Calculated values: surface energy, work function and mean nearest-neighbour distance of films with (11-20) faces that contain silicon

Listed here are the surface energy, work function and mean nearest-neighbour distance of 17 films with (11-20) faces that contain silicon. Each value was computed with r2SCAN in the unnamed code.

| crystal | crystal structure | film | surface energy (J/m²) | work function (eV) | mean nearest-neighbour distance (Å) |
|---|---|---|---|---|---|
| Si2GeC(11-20) | P3m1 | 5.1 Å | 0.76 | 5.2 | 1.978 |
| SiC(11-20) | R3m | 7.7 Å | 2.99 | 4.9 | 1.751 |
| Si3SnC2(11-20) | P3m1 | 5.3 Å | 0.90 | 4.8 | 1.940 |
| Co2NiSi6(11-20) | P-3m1 | 3.8 Å | 1.72 | 4.8 | 2.267 |
| MoSiC2(11-20) | P6_3mc | 6.2 Å | 1.93 | 4.8 | 1.864 |
| SiSn2C(11-20) | R3m | 5.8 Å | 0.78 | 4.7 | 2.108 |
| TaSi2(11-20) | P6_222 | 4.0 Å | 2.17 | 4.6 | 2.518 |
| W2SiGe(11-20) | P-6m2 | 9.4 Å | 2.27 | 4.6 | 2.500 |
| VSi2(11-20) | P6_222 | 5.3 Å | 2.31 | 4.4 | 2.446 |
| MoSi2(11-20) | P6_222 | 8.4 Å | 2.23 | 4.4 | 2.516 |
| W2SiC(11-20) | P-6m2 | 5.9 Å | 2.67 | 4.4 | 2.169 |
| TiNiSi4(11-20) | R-3m | 3.6 Å | 1.55 | 4.3 | 2.295 |
| SiSn2Pb(11-20) | R3m | 4.5 Å | 0.59 | 4.3 | 2.766 |
| LaAlSi2(11-20) | P-3m1 | 6.2 Å | 0.96 | 3.8 | 2.603 |
| Y2Sc2Si3(11-20) | P-6m2 | 11.8 Å | 1.09 | 3.7 | 2.659 |
| CaSiGe(11-20) | R3m | 7.8 Å | 1.04 | 3.2 | 2.581 |
| BaSi2(11-20) | CdI2 type | 8.2 Å | 0.50 | 3.0 | 2.757 |

The work function and the mean nearest-neighbour distance tend to run opposite. A larger work function usually comes with a smaller mean nearest-neighbour distance. Not every pair fits. For TaSi2(11-20) the work function is 4.6 eV, for TiNiSi4(11-20) it is 4.3 eV, so TaSi2(11-20) has the larger work function. Its mean nearest-neighbour distance, 2.518 Å, is still larger than that of TiNiSi4(11-20), 2.295 Å. At 2.766 Å, the mean nearest-neighbour distance of SiSn2Pb(11-20) is the largest here. The mean nearest-neighbour distance of SiC(11-20), 1.751 Å, is the smallest.